**Computed values: effective hole mass and density of crystals that contain hafnium**

The table covers 16 crystals that contain hafnium. Its columns give the effective hole mass and density, computed with PBEsol in GPAW 26.7.0.

```
crystal      structure  hole mass (mₑ)  density (g/cm³)
HfPbO3            Amm2           0.575           10.106
HfSnO4            R-3m           1.107            9.242
CeHfO4          P4/nmm           0.884            8.905
Hf2GeSnO8         Cmmm           1.742            8.012
BaSrHfPbO6       F-43m           1.197            7.976
ZrHf2TiO8         P2/m           2.003            7.185
HfSiSn2O8         Cmm2           1.656            7.124
Sr2HfSnO6         P4/m           1.135            7.031
ZrHfSiN4    I2_12_12_1           0.988            6.821
Zr2HfSiO8        I-42m           2.010            6.784
Hf3Si2GeN8          Pm           1.723            6.669
HfSi3O8           C2/m           1.545            6.000
HfTi2SiO8         Pmmm           2.360            5.706
RbLaHf2S6       P4/mmm           0.676            5.406
Y2ZrHfO7            Cm           1.708            5.290
HfSn3S8           R-3m           0.864            4.769
```

Do not look for a pattern between effective hole mass and density here. The table shows none. The highest density belongs to HfPbO3, with 10.106 g/cm³. The lowest density belongs to HfSn3S8, with 4.769 g/cm³.

These results say nothing about whether each crystal can actually be made. Some of them exist only on paper.